The following table contains the elastic constant C33, elastic constant C12 and minimum direct gap of 10 crystals of space group I4/mmm. All values are calculated, using PBEsol in GPAW.

| crystal | C33 (GPa) | C12 (GPa) | minimum direct gap (eV) |
|---|---|---|---|
| Li6SeS2 | 78.96 | 18 | 3.3 |
| K2PtH4 | 36.66 | 12 | 2.6 |
| K6SeS2 | 34.97 | 15 | 2.3 |
| Na6SeS2 | 52.65 | 18 | 2.2 |
| Li2PdH4 | 71.44 | 7 | 2.0 |
| Ca4P2O | 129.20 | 22 | 1.4 |
| Ca2ZnP2 | 114.41 | 32 | 1.1 |
| Li2NiH4 | 80.12 | 6 | 0.8 |
| Y2InN3 | 309.27 | 73 | 0.7 |
| Y2AlN3 | 319.51 | 65 | 0.6 |

Of the crystals in the table, Li6SeS2 has the largest minimum direct gap (3.3 eV) and Y2AlN3 the smallest (0.6 eV). In most cases, a crystal with a larger minimum direct gap has a lower elastic constant C33. The tendency does not hold for Li6SeS2 and K6SeS2. Although the minimum direct gap of Li6SeS2 is larger (3.3 eV, compared with 2.3 eV), its elastic constant C33 of 78.96 GPa is higher than the 34.97 GPa of K6SeS2.